Density and lattice parameter a of crystals of space group Fm-3m that contain oxygen

We ran PET-OMat-S calculations in UPET 0.3.1 on 7 crystals of space group Fm-3m that contain oxygen, and what you see in the table are the resulting density and lattice parameter a. You get the mean atomic mass straight from the formula, so it isn't a calculated result.

```
crystal    density (g/cm³)  a (Å)  mean atomic mass (u)
Ba2LaFeO6              6.1  8.498                  56.5
Ba2FeTeO6              6.5  8.290                  55.4
Sr2MgWO6               6.2  8.025                  47.9
Sr2ZnMoO6              5.6  8.017                  43.3
Sr2CuWO6               6.7  8.006                  51.9
SrRu2SnO6              6.7  7.935                  50.4
CaTi2GeO6              4.3  7.776                  30.4
```

Now compare lattice parameter a with mean atomic mass: crystals with a larger lattice parameter a mostly have a higher mean atomic mass too. If you compare Sr2MgWO6 with Sr2CuWO6, it goes against the trend. Sr2MgWO6 has the larger lattice parameter a (8.025 Å against 8.006 Å), and still its mean atomic mass (47.9 u) is lower than that of Sr2CuWO6 (51.9 u). There is another exception in Sr2ZnMoO6 and SrRu2SnO6. Of the two, Sr2ZnMoO6 has the larger lattice parameter a, 8.017 Å against 7.935 Å, yet its mean atomic mass is lower than that of SrRu2SnO6: 43.3 u compared with 50.4 u. The lattice parameter a spans from 7.776 Å for CaTi2GeO6 up to 8.498 Å for Ba2LaFeO6.